Recorded below are the elastic constant C33, Young's modulus, density and elastic constant C12 of 18 crystals of space group P-4m2. Every value was calculated with PET-OMAD-S using UPET.

```
crystal       C33 (GPa)  Young's modulus (GPa)  density (g/cm³)  C12 (GPa)
SiPb2C             85.6                   73.6            7.999       32.5
VSi5C6            348.6                  305.2            3.461       52.9
HgZnTe2            57.3                   44.1            6.944       24.2
In2PN             125.4                  103.0            5.691       36.1
CsKMgSe2           48.3                   26.4            3.523       21.7
InBN2             416.6                  300.2            6.425       71.2
Al2AsN            163.9                  141.1            3.781       61.8
GeSnPb2            50.4                   37.9            7.226       22.4
GeSn2Pb4C          55.5                   31.8            7.728       37.6
Zr2Al3Tl3         115.5                   84.0            9.011       67.1
GaAl3N4           274.7                  278.4            4.004       55.7
Ca6As2Br3Cl3       92.3                   61.9            3.177       12.1
GePb4C3            93.1                   79.5            9.184       43.5
Zn6Te3SeS2         80.8                   70.1            5.305       24.5
SiGe2Pb            79.6                   63.8            6.092       35.9
NaAgHgTe2          54.7                   33.2            6.564       20.9
AlIn5P6            94.3                   83.4            4.447       31.1
In3CuSb2Te2        59.7                   50.6            5.859       22.2
```

- The elastic constant C12 and the Young's modulus broadly go together: crystals whose elastic constant C12 is higher mostly have a higher Young's modulus.
- The tendency fails for GeSn2Pb4C relative to Ca6As2Br3Cl3: the elastic constant C12 is higher for GeSn2Pb4C (37.6 GPa, as against 12.1 GPa), whereas the Young's modulus is lower (31.8 GPa, as against 61.9 GPa).
- A further exception is Zr2Al3Tl3: its elastic constant C12 of 67.1 GPa is higher than the 52.9 GPa of VSi5C6, yet its Young's modulus of 84.0 GPa is lower than the 305.2 GPa of VSi5C6.
- The elastic constant C12 ranges from 12.1 GPa for Ca6As2Br3Cl3 to 71.2 GPa for InBN2.